Computed maximum gap near the Fermi level and maximum atomic spin moment for point defects in crystals that contain nitrogen

Calculated values of maximum gap near the Fermi level and maximum atomic spin moment are given below for 8 point defects in crystals that contain nitrogen. All calculations were performed with AM05 in VASP. All structures had previously been relaxed using PBEsol.

```
crystal   crystal structure                                     defect  max. gap near the Fermi level (eV)  max. spin moment of an atom (μB)
Ge2N2O               Cmc2_1                  P-doped, cell of 30 atoms                                1.27                             0.351
AlN             zinc blende                  C-doped, cell of 54 atoms                                2.39                             0.280
Si2GeN4              P2_1/m           N interstitial, cell of 29 atoms                                2.05                             0.541
Si3Ge3N8                 R3                  C-doped, cell of 28 atoms                                1.57                             0.328
Si3N4                  P31c  N vacancy (site 4 of 4), cell of 27 atoms                                2.82                             0.107
Mg3NF3                Pm-3m           N interstitial, cell of 29 atoms                                2.04                             0.302
NaScNCl                 R3m        Sc-on-Na antisite, cell of 52 atoms                                2.95                             0.455
Ge2SiN4                  Pm                                    12.5% O                                1.69                             0.302
```

The maximum gap near the Fermi level is largest for the Sc-on-Na antisite in NaScNCl and smallest for P-doped Ge2N2O, with values of 2.95 eV and 1.27 eV respectively. Across the table, the maximum atomic spin moment shows no clear dependence on the maximum gap near the Fermi level. Values of maximum atomic spin moment of 0.541 μB for the N interstitial in Si2GeN4 and 0.302 μB for the N interstitial in Mg3NF3 are found, despite nearly equal values of maximum gap near the Fermi level of 2.05 eV and 2.04 eV.